# Calculated ionisation energy and minimum direct gap for films with (110) faces

The following 11 films with (110) faces were calculated with LDA in SIESTA. The table gives their ionisation energy and minimum direct gap. The calculations use geometries relaxed earlier with PBE.

```
crystal          crystal structure             film  ionisation energy (eV)  minimum direct gap (eV)
SiC(110)               zinc blende  9.3 Å, H-capped                   5.219                      2.0
Sc2InN3(110)                I4/mmm            9.2 Å                   4.279                      1.0
ScAsO4(110)               I4_1/amd            9.7 Å                   8.008                      2.9
AlAs(110)              zinc blende           14.2 Å                   5.417                      1.4
GaN(110)               zinc blende            6.4 Å                   6.028                      1.7
CuBS2(110)                   I-42d            3.6 Å                   6.001                      2.1
Si(110)                       Ia-3  7.1 Å, H-capped                   4.831                      1.1
GeSn(110)              zinc blende  4.4 Å, H-capped                   4.999                      1.7
Na2LiGaAs2(110)               Cmce            4.6 Å                   3.830                      1.0
Pb6Te2SeS3(110)               P2/m           11.5 Å                   4.777                      0.4
ZnBeO2(110)                  I-42d            9.1 Å                   6.761                      2.9
```

Across the table, ScAsO4(110) is at the top end of the ionisation energy range with 8.008 eV, and Na2LiGaAs2(110) is at the bottom end with 3.830 eV. In general, a higher ionisation energy goes with a larger minimum direct gap in this table. AlAs(110) is an exception to this: its ionisation energy is higher than that of GeSn(110) (5.417 eV against 4.999 eV), yet its minimum direct gap is smaller (1.4 eV against 1.7 eV).